The following table contains 8 crystals of space group Pmm2 that contain arsenic. For each, the lattice parameter a, formation energy and lattice thermal conductivity at 300 K were computed with r2SCAN in the unnamed code.

| crystal | a (Å) | formation energy (eV/atom) | lattice thermal conductivity at 300 K (W/(m K)) |
|---|---|---|---|
| Al3BAsP3 | 3.71 | -0.44 | 27 |
| Al3GaAsP3 | 3.91 | -0.66 | 47 |
| Al3InAsP3 | 3.98 | -0.61 | 33 |
| Ga2In2AsP3 | 4.05 | -0.41 | 29 |
| GaIn5AsP5 | 4.14 | -0.38 | 24 |
| GaIn3As4 | 4.24 | -0.39 | 17 |
| Ga2In2Sb3As | 4.39 | -0.25 | 12 |
| Ga2In2Bi3As | 4.49 | -0.09 | 4 |

There is a general tendency for the lattice thermal conductivity at 300 K to be lower in crystals with a higher formation energy. One departure from the trend concerns Ga2In2AsP3 and Al3BAsP3. With a formation energy of -0.41 eV/atom, Ga2In2AsP3 lies above Al3BAsP3 at -0.44 eV/atom, but its lattice thermal conductivity at 300 K, 29 W/(m K), is higher than that of Al3BAsP3, 27 W/(m K). The highest formation energy in the table belongs to Ga2In2Bi3As (-0.09 eV/atom), the lowest to Al3GaAsP3 (-0.66 eV/atom). These results do not demonstrate that all of the crystals can be made, and some exist only as hypothetical structures.